For 10 point defects in crystals that contain molybdenum I calculated the change in volume per atom and substitution energy with PBE+D3(BJ), using VASP, and collected the results below.

```
crystal     crystal structure                      defect  change in volume (%)  substitution energy (eV)
VMoSeS3                  P3m1   P-doped, cell of 24 atoms                -1.637                       1.3
WMoSe2S2                 P3m1  Sc-doped, cell of 24 atoms                 2.069                       0.3
TiNbMo2S8                P3m1  Sb-doped, cell of 36 atoms                 2.910                       4.6
W3MoSe4S4                P3m1  As-doped, cell of 36 atoms                -0.104                       2.0
WMoSe3S                  P3m1   N-doped, cell of 24 atoms                -1.206                       1.9
Mo4TeSe5S2               P3m1   N-doped, cell of 36 atoms                -0.911                       2.0
TiMoS4                  P-6m2   N-doped, cell of 24 atoms                 0.586                       1.0
WMoSeS3                  P3m1  Nb-doped, cell of 36 atoms                 0.505                      -0.7
MoSeS                      Pm  Sb-doped, cell of 24 atoms                 0.327                       1.9
Mo4TeSe3S4               P3m1  Ta-doped, cell of 36 atoms                 0.483                      -0.2
```

Of all the crystals here, Nb-doped WMoSeS3 has the lowest substitution energy, -0.7 eV, and Sb-doped TiNbMo2S8 the highest, 4.6 eV. I don't see any clear relation between change in volume per atom and substitution energy in this table.